This table gives change in volume per atom and distance to the site's neighbours for 11 point defects in crystals that contain oxygen, all values calculated with SevenNet-l3i5 in SevenNet 0.13.0.

```
crystal,crystal structure,defect,change in volume (%),mean distance to neighbours (Å)
Ba3HfTi2O9,Cmm2,"P-doped, cell of 30 atoms",7.777,2.4731
LuVO4,I4_1/a,12.5% Se,13.947,2.4616
Ta2O5,Cmmm,5% P,4.010,2.3000
RbSn2P3O12,R-3,"Bi-doped, cell of 36 atoms",3.278,2.2995
BaTaO3,R-3m,"14.3% La, −2% biaxial strain in the (111) plane",3.735,2.2984
CdSnO3,C2/m,5.56% N,1.045,2.1997
HfO2,P2_1/c,"H-doped, cell of 24 atoms",0.357,2.1413
Mg2Zn3O5,I-4m2,10% F,2.046,2.1359
MgZnGe2O6,R3,12.5% Ga,0.895,2.0074
ZnWO4,P2/c,"Mo-doped, cell of 24 atoms",-0.220,1.9738
ZrHfSi2O8,Cm,12.5% V,1.571,1.9665
```

Among these crystals the distance to the site's neighbours is largest for P-doped Ba3HfTi2O9 (2.4731 Å) and smallest for ZrHfSi2O8 with 12.5% V (1.9665 Å). The change in volume per atom broadly follows the distance to the site's neighbours: crystals whose distance to the site's neighbours is larger mostly have a larger change in volume per atom. Although the distance to the site's neighbours of H-doped HfO2 is larger than that of ZrHfSi2O8 with 12.5% V (2.1413 Å against 1.9665 Å), its change in volume per atom is smaller (0.357 % against 1.571 %). A second deviation occurs between CdSnO3 with 5.56% N and Mg2Zn3O5 with 10% F, where the larger distance to the site's neighbours belongs to CdSnO3 with 5.56% N (2.1997 Å against 2.1359 Å) but the change in volume per atom of CdSnO3 with 5.56% N, 1.045 %, is smaller than that of Mg2Zn3O5 with 10% F, 2.046 %. For the 3 crystals that contain zinc, the mean distance to the site's neighbours is 2.0390 Å, against 2.2675 Å for the others.